# Calculated minimum direct gap and surface energy of films that contain mercury

For 6 films that contain mercury, the minimum direct gap and surface energy were calculated with LDA. The calculations were performed with the unnamed plane-wave code, and the results are collected in the table.

```
crystal             crystal structure   film  minimum direct gap (eV)  surface energy (J/m²)
ZnHg2Te3(010)                    Imm2  6.7 Å                     0.97                  0.292
Mg2CdHg2Te3S2(010)                 Cm  6.5 Å                     1.61                  0.394
Zn2CdHg2Te5(010)                   Cm  4.4 Å                     1.71                  0.283
Cd2HgSeS2(010)                     Cm  8.3 Å                     1.14                  0.422
Be2Cd2HgTe5(11-20)                R3m  8.6 Å                     1.43                  0.253
Hg2AsI(11-20)                     R3m  8.9 Å                     1.15                  0.182
```

A systematic dependence of the minimum direct gap on the surface energy cannot be identified from these data. Of the crystals listed, Cd2HgSeS2(010) has the highest surface energy (0.422 J/m²) and Hg2AsI(11-20) the lowest surface energy (0.182 J/m²).